## A data brief on films that contain cadmium: band gap, surface energy, ionisation energy and mean nearest-neighbour distance

This brief collects calculated values of band gap, surface energy, ionisation energy and mean nearest-neighbour distance for 16 films that contain cadmium. All calculations were done with PBEsol in VASP.

```
crystal           crystal structure    film  band gap (eV)  surface energy (J/m²)  ionisation energy (eV)  mean nearest-neighbour distance (Å)
ZnCdSe2(11-20)                 P3m1   6.2 Å          1.939                    0.3                   5.862                                2.451
CdTe(11-20)                wurtzite   6.9 Å          1.847                    0.3                   5.482                                2.765
BaCd2Sb2(10-11)               P-3m1  11.0 Å          0.453                    0.3                   3.788                                2.940
CdHgS2(11-20)                  P3m1   4.2 Å          1.895                    0.3                   5.891                                2.443
MgCdF4(100)                    Cmmm  10.4 Å          3.179                    0.6                   8.124                                2.029
Cd5HgTe3Se3(010)                 Cm   6.7 Å          1.212                    0.3                   5.324                                2.647
Na2CdSnS4(001)                I-42m  16.4 Å          0.601                    0.8                   6.206                                2.567
Cd5Te4Se(11-20)                 R3m   6.8 Å          1.457                    0.3                   5.322                                2.719
MgZn3CdS5(11-20)                R3m   7.8 Å          2.410                    0.5                   6.147                                2.305
Be4CdSe5(100)                 I-4m2   5.6 Å          0.774                    0.6                   5.123                                2.234
Mg3ZnCd2Te6(010)                 Cm  13.6 Å          1.766                    0.3                   5.523                                2.709
CdSnAs2(110)                  I-42d   4.3 Å          1.056                    0.5                   5.284                                2.560
ZnCd2SeS2(100)                 Imm2   4.1 Å          2.188                    0.3                   5.885                                2.342
Cd3TeSeS(010)                    Cm   4.3 Å          2.020                    0.3                   5.684                                2.528
Zn4CdSe4S(100)                 Imm2   8.0 Å          1.849                    0.4                   5.779                                2.373
MgZn3CdSe5(100)                Imm2   6.1 Å          1.665                    0.4                   5.591                                2.449
```

Among these crystals, MgCdF4(100) has the largest band gap (3.179 eV) and BaCd2Sb2(10-11) the smallest (0.453 eV). In most cases, a crystal whose ionisation energy is higher also has a larger band gap. The trend does not hold for Na2CdSnS4(001) and CdTe(11-20). Although Na2CdSnS4(001) has a higher ionisation energy (6.206 eV versus 5.482 eV), its band gap is smaller, at 0.601 eV compared with 1.847 eV.